Below are Poisson's ratio, lattice parameter c and Young's modulus of 7 crystals of space group I-4m2 that contain sulfur, all computed with PBE using the unnamed plane-wave code.

| crystal | Poisson's ratio | c (Å) | Young's modulus (GPa) |
|---|---|---|---|
| Zn3TeS2 | 0.29 | 16.9608 | 72.85 |
| BeCd2Se2S | 0.32 | 17.8916 | 60.19 |
| ZnCd2Se2S | 0.33 | 17.9661 | 51.18 |
| MgCd2Se2S | 0.35 | 18.0561 | 43.39 |
| Cd3TeS2 | 0.35 | 18.3430 | 41.58 |
| Cd2HgSe2S | 0.35 | 18.3438 | 41.05 |
| Hg3TeS2 | 0.37 | 18.5139 | 34.76 |

Where the Poisson's ratio is higher, the lattice parameter c is usually larger too. With 0.37, Hg3TeS2 tops the table in Poisson's ratio. At the bottom is Zn3TeS2, with 0.29.